The values in this table are elastic constant C44, shear modulus, electron mean free path at 300 K and basal-plane product of resistivity and mean free path for 8 crystals of space group P3m1, calculated in the unnamed code at the PBEsol level.

| crystal | C44 (GPa) | shear modulus (GPa) | electron mean free path at 300 K (nm) | basal-plane product of resistivity and mean free path (×10⁻¹⁶ Ω m²) |
|---|---|---|---|---|
| Ti2NbCN2 | 223.9 | 197 | 3.69 | 8.126 |
| TaMoCS | 212.8 | 170 | 3.49 | 9.189 |
| TaVMoP3 | 202.3 | 135 | 8.66 | 15.301 |
| WMoB | 171.6 | 166 | 9.14 | 12.250 |
| TiMoN | 105.4 | 134 | 7.53 | 11.783 |
| AlCuIr | 62.7 | 83 | 6.46 | 9.568 |
| In3NiCu | 48.0 | 42 | 23.15 | 13.941 |
| GaCuAg | 24.8 | 28 | 9.99 | 7.470 |

Of all the entries, Ti2NbCN2 comes out with the highest shear modulus (197 GPa) and GaCuAg with the lowest (28 GPa). In most cases, a crystal whose elastic constant C44 is higher also has a shear modulus that is higher. The trend does not hold everywhere. TaVMoP3 has a higher elastic constant C44 than WMoB (202.3 GPa vs. 171.6 GPa), and still its shear modulus (135 GPa) is lower than that of WMoB (166 GPa). Averaged over the 3 entries that contain copper, the shear modulus is 51 GPa, compared with 160 GPa for the remaining ones.